## Defect formation energy and maximum shift of a host atom of point defects in crystals that contain silver

The table holds calculated defect formation energy and maximum shift of a host atom. It covers 9 point defects in crystals that contain silver. The calculations used LDA in VASP.

```
crystal	crystal structure	defect	defect formation energy (eV)	max. shift of a host atom (Å)
VGaAg2Te4	I-4	Ag vacancy (site 2 of 2), cell of 31 atoms	0.110	0.22
SrAg2Sn2	I4/mmm	Sr-on-Sn antisite, cell of 25 atoms	0.919	0.60
AlAg	WC type	Al-on-Ag antisite, cell of 36 atoms	0.645	0.02
Hf2AgIrSn2	R3m	Ir-on-Hf antisite (10-fold site), cell of 24 atoms	4.273	0.06
AgTcO4	I4_1/a	Ag-on-Tc antisite, cell of 24 atoms	10.023	0.59
NaAgSe	P4/nmm	Li interstitial, cell of 25 atoms	0.230	0.29
MgAg	R-3m	Mg vacancy, cell of 31 atoms	0.773	0.08
Mg2Cu3Ag	R-3m	Mg vacancy, cell of 23 atoms	1.706	0.32
InAgAu3	P3m1	Au vacancy (next to 3 Ag, 6 Au and 2 In), cell of 29 atoms	0.306	0.52
```

The defect formation energy is highest for the Ag-on-Tc antisite in AgTcO4, 10.023 eV, and lowest for the Ag vacancy in VGaAg2Te4, 0.110 eV. No consistent relation between the maximum shift of a host atom and the defect formation energy appears in this set. The maximum shift of a host atom is almost equal for the Sr-on-Sn antisite in SrAg2Sn2 (0.60 Å) and the Ag-on-Tc antisite in AgTcO4 (0.59 Å). The defect formation energy is not: 0.919 eV against 10.023 eV. Defect energies here are for neutral defects. Atoms are exchanged with the pure elements.